**Crystals of space group P2_1/m that contain germanium: volume per atom and formation energy**

Below are the volume per atom and formation energy of 8 crystals of space group P2_1/m that contain germanium. None of these values is measured: each was calculated with PBEsol, using GPAW 26.7.0.

```
crystal   volume per atom (Å³)  formation energy (eV/atom)
ZrHfSiGe                  17.5                      -0.887
Pt2SiGe                   15.6                      -0.617
Pt4Si3Ge                  15.3                      -0.665
Pd2SiGe                   15.2                      -0.565
PtIrSiGe                  15.2                      -0.619
NiPdGe2                   14.5                      -0.433
NiIrGe2                   14.5                      -0.376
Ni2SiGe                   12.5                      -0.477
```

If the crystals are compared in pairs, the one with the larger volume per atom usually has the lower formation energy. The trend does not hold everywhere. Compare NiIrGe2 and Ni2SiGe, with a volume per atom of 14.5 Å³ and 12.5 Å³ respectively. Although NiIrGe2 has the larger volume per atom, its formation energy of -0.376 eV/atom is higher than the -0.477 eV/atom found for Ni2SiGe. The series Ni2SiGe -0.477 eV/atom, Pd2SiGe -0.565 eV/atom, Pt2SiGe -0.617 eV/atom differs in one element only, taken successively down its group. Along it, the formation energy falls each time. The 3 crystals that contain nickel have a mean formation energy of -0.429 eV/atom, compared with -0.671 eV/atom for the others. The highest formation energy here is that of NiIrGe2, -0.376 eV/atom, and the lowest is found for ZrHfSiGe, -0.887 eV/atom.